Below are 9 crystals of space group Pnma that contain sulfur. Their band gap, volume per atom and formation energy come from PBEsol calculations carried out in GPAW 26.7.0.

| crystal | band gap (eV) | volume per atom (Å³) | formation energy (eV/atom) |
|---|---|---|---|
| WS2 | 0.000 | 17.62 | -0.372 |
| CuAsS | 0.000 | 19.04 | -0.189 |
| CuBiS2 | 0.466 | 21.27 | -0.326 |
| TaCuS3 | 0.327 | 19.08 | -0.819 |
| MnS2 | 0.000 | 15.63 | -0.574 |
| LuScS3 | 1.471 | 20.55 | -1.919 |
| K2S3 | 1.127 | 26.07 | -0.827 |
| LaLuS3 | 2.084 | 23.47 | -2.169 |
| SrSnS3 | 0.678 | 22.16 | -1.180 |

The 3 crystals that contain copper have a mean band gap of 0.264 eV, the others one of 0.893 eV. Crystals with a larger band gap mostly have a lower formation energy. For CuBiS2 and MnS2, the band gap is 0.466 eV and 0.000 eV, and the formation energy is -0.326 eV/atom and -0.574 eV/atom. Here the crystal with the larger band gap has the higher formation energy, against the tendency.

Measured band gaps are usually larger than those obtained with PBEsol.